## Crystals of space group P4/nmm that contain antimony and their volume per atom and formation energy

In this section I turn to 8 crystals of space group P4/nmm that contain antimony. Their volume per atom and formation energy, as listed below, come from calculations with PBE that I carried out in Quantum ESPRESSO 7.5.

```json
[
  {"crystal": "CrSbPO", "volume per atom (Å³)": 16.28, "formation energy (eV/atom)": -0.44},
  {"crystal": "Cu2Sb", "volume per atom (Å³)": 16.59, "formation energy (eV/atom)": 0.03},
  {"crystal": "Pt2Sb", "volume per atom (Å³)": 18.67, "formation energy (eV/atom)": -0.17},
  {"crystal": "YPd2Sb2", "volume per atom (Å³)": 22.56, "formation energy (eV/atom)": -0.70},
  {"crystal": "LaPd2Sb2", "volume per atom (Å³)": 23.38, "formation energy (eV/atom)": -0.86},
  {"crystal": "SrPd2Sb2", "volume per atom (Å³)": 24.03, "formation energy (eV/atom)": -0.76},
  {"crystal": "LaSbSe2O", "volume per atom (Å³)": 24.71, "formation energy (eV/atom)": -1.68},
  {"crystal": "LaSbTe", "volume per atom (Å³)": 31.53, "formation energy (eV/atom)": -1.27}
]
```

The largest volume per atom in the table belongs to LaSbTe and the smallest to CrSbPO. By and large, formation energy and volume per atom run against each other in this table. Consider Cu2Sb and CrSbPO. The formation energy is 0.03 eV/atom for Cu2Sb and -0.44 eV/atom for CrSbPO, so Cu2Sb has the higher formation energy. Its volume per atom, however, is larger: 16.59 Å³, as against 16.28 Å³.